For 8 crystals of four elements, the effective hole mass, bulk modulus and effective electron mass were calculated with PBE+D3(BJ), using SIESTA. The table collects the results.

```
crystal              hole mass (mₑ)  bulk modulus (GPa)  electron mass (mₑ)
AlGaIn2O6 (P-6m2)              1.79              172.54               0.218
Cs2CdCl2F2 (I4/mmm)            0.83               27.29               0.526
RbLuAsI (R3m)                  0.78               30.99               0.755
BaLiTeF (P4/nmm)               0.65               42.37               0.500
LuTlPI (R3m)                   0.46               27.54               0.583
Al2CuAgSe4 (I-4)               0.45               64.25               0.133
MgZn3Cd2O6 (C2)                0.45              118.64               0.139
InBSbP (R3m)                   0.16               74.98               0.327
```

There is a tendency for the effective electron mass to be smaller in crystals whose bulk modulus is higher. Compare AlGaIn2O6 with Al2CuAgSe4: a higher bulk modulus for AlGaIn2O6 (172.54 GPa against 64.25 GPa) comes with a larger effective electron mass (0.218 mₑ against 0.133 mₑ).